The table below lists the Fermi velocities I have calculated so far for 14 crystals of space group I4/mmm, using PBE in FLEUR. The starting point was a set of structures relaxed earlier with PBEsol. The column of mean atomic mass is derived from the formula of each crystal rather than calculated.

| crystal | mean Fermi velocity (×10⁵ m/s) | mean atomic mass (u) |
|---|---|---|
| AlAg3 | 10.55 | 88 |
| Hf2Cd | 3.63 | 156 |
| Al3Sb | 11.72 | 51 |
| CoCu2 | 3.64 | 62 |
| InAu3 | 10.80 | 176 |
| CdPb2 | 10.50 | 176 |
| RhIr3 | 5.62 | 170 |
| InPd3 | 6.37 | 109 |
| VNi3 | 2.73 | 57 |
| ScAg2 | 5.07 | 87 |
| Ti2W | 2.75 | 93 |
| Ta2AgRu | 4.97 | 143 |
| Al3In | 14.16 | 49 |
| SiGe2 | 11.99 | 58 |

Knowing the Fermi velocity of a crystal here tells me little about its mean atomic mass. I find the highest Fermi velocity for Al3In, at 14.16 ×10⁵ m/s, and the lowest Fermi velocity for VNi3, at 2.73 ×10⁵ m/s. Averaged over the 3 crystals that contain aluminium, the Fermi velocity is 12.14 ×10⁵ m/s. For the rest it is 6.19 ×10⁵ m/s.